## Computed density, minimum optical phonon frequency and mean nearest-neighbour distance of crystals that contain fluorine

We calculated the density, minimum optical phonon frequency and mean nearest-neighbour distance of 15 crystals that contain fluorine with PET-OMAD-S in UPET 0.3.1. The table reports the results.

```
crystal,density (g/cm³),min. optical phonon at Γ (cm⁻¹),mean nearest-neighbour distance (Å)
NaHF2 (R-3m),2.125,153.1,1.438
LiPF6 (R-3),2.779,72.7,1.682
AlF3 (R-3c),3.116,86.8,1.810
LiAsF6 (R-3),3.314,85.3,1.814
CdPdF6 (R-3),5.042,114.0,1.959
MgF2 (rutile),3.140,-32.0,1.990
KMgF3 (cubic perovskite),3.144,139.4,2.161
CaF2 (Pnma),3.545,83.5,2.297
CaF2 (fluorite),3.259,250.2,2.347
CsCdF3 (cubic perovskite),5.642,74.0,2.417
CaZnAsF (P4/nmm),4.897,80.1,2.441
PbF2 (fluorite),7.934,104.9,2.554
PbClF (P4/nmm),7.293,45.3,2.704
BaAgTeF (P4/nmm),6.767,34.0,2.756
SrClF (half-Heusler),3.525,107.0,2.791
```

Crystals with a larger mean nearest-neighbour distance tend to have a higher density as well. One exception is CaF2 (fluorite). Its mean nearest-neighbour distance of 2.347 Å exceeds the 1.959 Å of CdPdF6, but its density (3.259 g/cm³) is lower than that of CdPdF6 (5.042 g/cm³). A negative frequency in this table stands for an imaginary mode. The presence of an imaginary mode means that this form of the structure is not stable.